Crystals that contain arsenic and their band gap, mean nearest-neighbour distance and density

The table lists 13 crystals that contain arsenic together with their band gap, mean nearest-neighbour distance and density, as calculated with vdW-DF3-opt1 in Quantum ESPRESSO. The mean atomic mass needs no calculation, since the formula fixes it.

```
crystal       structure  band gap (eV)  mean nearest-neighbour distance (Å)  density (g/cm³)  mean atomic mass (u)
GaAlAs2           I-42d          1.025                                 2.46              4.5                    62
BAs            wurtzite          1.121                                 2.07              5.2                    43
GaInAsN          Pmc2_1          0.000                                 2.15              6.1                    68
AsTeI              P3m1          0.960                                 2.89              5.8                   110
B2AsP                Cm          1.021                                 1.99              4.2                    32
AlAs        zinc blende          1.443                                 2.46              3.7                    51
AlGa3Bi3As         Pmm2          0.000                                 2.65              6.6                   117
GaAs        zinc blende          0.360                                 2.45              5.3                    72
GaInAsP          Pmc2_1          0.294                                 2.43              5.0                    73
CaMg2AsP           P3m1          1.272                                 2.68              2.9                    39
Ag2AsPN4            I-4          1.154                                 1.85              6.6                    47
GaInSbAs         Pmc2_1          0.000                                 2.58              5.5                    95
Ag3AsO4           P-43n          0.000                                 1.97              6.7                    58
```

Splitting the table, we find a mean band gap of 0.098 eV for the 3 crystals that contain indium and 0.836 eV for the others. As a rough rule here, the larger the band gap, the lower the mean atomic mass. A case that breaks the pattern is AsTeI next to Ag3AsO4. Its band gap is larger, 0.960 eV compared with 0.000 eV, and still its mean atomic mass is higher, 110 u compared with 58 u.